With SevenNet, the density and mean nearest-neighbour distance were computed at the SevenNet-0+D3(BJ) level for 8 crystals with the zinc-blende structure, which are collected in the following table. The mean atomic mass is not a calculated result but follows directly from the chemical formula.

| crystal | density (g/cm³) | mean nearest-neighbour distance (Å) | mean atomic mass (u) |
|---|---|---|---|
| BeS | 2.43 | 2.09 | 20.5 |
| ZnO | 5.56 | 1.99 | 40.7 |
| AlAs | 3.72 | 2.45 | 51.0 |
| BeTe | 5.20 | 2.42 | 68.3 |
| CuBr | 5.38 | 2.43 | 71.7 |
| ZnSe | 5.27 | 2.45 | 72.2 |
| CdSe | 5.52 | 2.65 | 95.7 |
| HgSe | 7.84 | 2.68 | 139.8 |

The largest mean nearest-neighbour distance in the table is found for HgSe (2.68 Å), the smallest for ZnO (1.99 Å). For most crystals in the table, a higher mean atomic mass is accompanied by a larger mean nearest-neighbour distance. Against this tendency, the mean nearest-neighbour distance of CuBr (2.43 Å) is smaller than that of AlAs (2.45 Å), even though the mean atomic mass of CuBr (71.7 u) is higher than that of AlAs (51.0 u).